# Electronic permittivity, volume per atom and density across crystals that contain lanthanum

Here are electronic permittivity, volume per atom and density for 7 crystals that contain lanthanum. None of these are measured. They were calculated with PBEsol in VASP.

<table>
<tr><th>crystal</th><th>electronic relative permittivity</th><th>volume per atom (Å³)</th><th>density (g/cm³)</th></tr>
<tr><td>Cs2NaLaBr4Cl2 (I4/mmm)</td><td>3.0</td><td>36.0</td><td>3.8</td></tr>
<tr><td>Na3CaLaSe4 (P-43m)</td><td>4.4</td><td>32.1</td><td>3.2</td></tr>
<tr><td>La2MgS4 (spinel)</td><td>5.5</td><td>27.4</td><td>3.7</td></tr>
<tr><td>LaSeF (P6_3/mmc)</td><td>6.6</td><td>20.4</td><td>6.4</td></tr>
<tr><td>La2ScAlO6 (Cm)</td><td>4.0</td><td>15.0</td><td>4.9</td></tr>
<tr><td>LaScO3 (P6_3/mmc)</td><td>4.5</td><td>14.8</td><td>5.2</td></tr>
<tr><td>La2Ti2O7 (Fd-3m)</td><td>6.2</td><td>12.7</td><td>5.8</td></tr>
</table>

Sort the crystals by density. The volume per atom then mostly falls along the list. So a higher density tends to go with a smaller volume per atom. The tendency does not hold for LaSeF and LaScO3. The density is 6.4 g/cm³ for LaSeF and 5.2 g/cm³ for LaScO3. The volume per atom is 20.4 Å³ for LaSeF and 14.8 Å³ for LaScO3, so larger for LaSeF. Compare LaSeF and LaScO3. The atoms of LaSeF need more room, but they average 78.96 u, while those of LaScO3 average 46.37 u. Density equals mean atomic mass over volume per atom. So the heavier atoms make LaSeF the denser crystal. The volume per atom ranges from 12.7 Å³ for La2Ti2O7 to 36.0 Å³ for Cs2NaLaBr4Cl2.